## Table of density of states near the Fermi level, maximum atomic spin moment, degree of spin polarisation near the Fermi level and Fermi velocity for elemental crystals

For 8 elemental crystals we computed the density of states near the Fermi level, maximum atomic spin moment, degree of spin polarisation near the Fermi level and Fermi velocity at the r2SCAN level in VASP. The results are given in the following table. All calculations start from structures relaxed with PBEsol.

| crystal | DOS within 0.2 eV of the Fermi level (states/eV per atom) | max. spin moment of an atom (μB) | degree of spin polarisation (%) | mean Fermi velocity (×10⁵ m/s) |
|---|---|---|---|---|
| Fe (bcc) | 0.717 | 2.60 | 56 | 4.405 |
| Co (P6_3/mmc) | 0.682 | 1.83 | 64 | 4.081 |
| Ni (bcc) | 1.098 | 0.62 | 72 | 3.879 |
| Co (hcp) | 0.759 | 1.79 | 68 | 3.728 |
| Co (bcc) | 0.948 | 1.95 | 72 | 4.946 |
| Tb (hcp) | 2.373 | 6.08 | 63 | 1.417 |
| Co (fcc) | 0.659 | 1.85 | 63 | 5.337 |
| Ni (P6/mmm) | 1.402 | 0.71 | 79 | 2.021 |

The degree of spin polarisation near the Fermi level and the maximum atomic spin moment mostly move in opposite directions here. A crystal with a higher degree of spin polarisation near the Fermi level usually has a smaller maximum atomic spin moment. One exception is Co (bcc) compared with Co (P6_3/mmc): Co (bcc) has the higher degree of spin polarisation near the Fermi level of the two (72 % against 64 %), yet its maximum atomic spin moment is larger (1.95 μB against 1.83 μB). Of all the crystals listed, Tb has the largest maximum atomic spin moment at 6.08 μB, while Ni (bcc) has the smallest at 0.62 μB.